Table of electron affinity, band gap and ionisation energy for films that contain germanium

We calculated the electron affinity, band gap and ionisation energy of 11 films that contain germanium with rSCAN, using GPAW, and the results are given below. Before these calculations, the crystal structures were relaxed with PBEsol.

| crystal | crystal structure | film | electron affinity (eV) | band gap (eV) | ionisation energy (eV) |
|---|---|---|---|---|---|
| Si3GeC2(010) | Cc | 10.1 Å | 4.870 | 0.2 | 5.03 |
| SiGe(110) | zinc blende | 9.8 Å, H-capped | 3.395 | 1.3 | 4.70 |
| Mg4Be2Ge3(111) | – | 11 Å, Be at the surface | 4.540 | 0.6 | 5.13 |
| GeTe(11-20) | R3m | 10.4 Å | 4.240 | 0.6 | 4.88 |
| Ge3Sn(11-20) | P3m1 | 6.2 Å, H-capped | 3.167 | 2.0 | 5.20 |
| Ge4H(111) | – | 13 Å, H-capped, H at the surface | 3.977 | 0.6 | 4.62 |
| Mg2Ge(111) | – | 11 Å, Mg at the surface | 2.678 | 0.8 | 3.46 |
| GeS2(110) | I-42d | 9.8 Å | 4.699 | 2.3 | 6.96 |
| BeGeAs2(11-20) | P3m1 | 9.5 Å | 4.752 | 0.6 | 5.36 |
| Si2Ge(11-20) | P3m1 | 3.9 Å, H-capped | 2.852 | 2.4 | 5.24 |
| Ge4Br(111) | – | 13 Å, H-capped, Br at the surface | 5.226 | 0.5 | 5.74 |

Where the band gap was larger, the electron affinity was usually smaller. This did not hold for GeS2(110) and Ge4H(111). GeS2(110) had a larger band gap (2.3 eV, against 0.6 eV for Ge4H(111)), and yet its electron affinity was larger: 4.699 eV against 3.977 eV. The smallest band gap in the table belonged to Si3GeC2(010) (0.2 eV), the largest to Si2Ge(11-20) (2.4 eV).